## Computed volume per atom and lattice parameter c for crystals of space group P-42m that contain tin

Below are 6 crystals of space group P-42m that contain tin with their volume per atom and lattice parameter c, calculated with SevenNet-0 using SevenNet 0.13.0.

```
crystal,volume per atom (Å³),c (Å)
Si5GeSn2,23.804,5.8499
HfSn3O8,11.821,5.4471
Zr2HfSnO8,11.586,5.1296
Si6GeSn,22.108,5.6450
ZrHf2SnO8,11.524,5.2801
Si5Sn2Pb,26.524,5.8312
```

Crystals with a larger volume per atom tend to have a larger lattice parameter c as well. Zr2HfSnO8 and ZrHf2SnO8 are an exception. Zr2HfSnO8 has a larger volume per atom than ZrHf2SnO8 (11.586 Å³ and 11.524 Å³), but a smaller lattice parameter c (5.1296 Å and 5.2801 Å). The 3 crystals that contain oxygen have a mean volume per atom of 11.644 Å³, the rest one of 24.145 Å³.